Table of mean nearest-neighbour distance and density, crystals that contain calcium

Calculations with PET-MAD-S 1.6 in UPET 0.3.1 gave mean nearest-neighbour distance and density for 8 crystals that contain calcium. The results are listed below. The mean atomic mass follows directly from the formula. It was not calculated.

| crystal | mean nearest-neighbour distance (Å) | mean atomic mass (u) | density (g/cm³) |
|---|---|---|---|
| CaTl (CsCl type) | 3.34 | 122 | 7.1 |
| SrCaHf2O6 (P4/mmm) | 2.22 | 58 | 7.0 |
| CaHfSb2S2 (P4mm) | 2.71 | 88 | 6.3 |
| CaFe2As2 (I4/mmm) | 2.46 | 60 | 6.2 |
| BaCaF4 (R-3m) | 2.42 | 42 | 4.2 |
| CaIn2Si2 (P4mm) | 2.79 | 65 | 3.8 |
| Ba2CaCl6 (I4/mmm) | 2.85 | 59 | 3.3 |
| Ca4BrClF6 (Pm) | 2.37 | 32 | 3.1 |

The mean nearest-neighbour distance is largest for CaTl (3.34 Å) and smallest for SrCaHf2O6 (2.22 Å). Crystals with a larger mean nearest-neighbour distance mostly have a higher mean atomic mass as well. Compare Ba2CaCl6 and CaHfSb2S2. For Ba2CaCl6, the mean nearest-neighbour distance is 2.85 Å, for CaHfSb2S2 it is 2.71 Å. So the mean nearest-neighbour distance of Ba2CaCl6 is larger. But the mean atomic mass of Ba2CaCl6, 59 u, is lower than that of CaHfSb2S2, 88 u.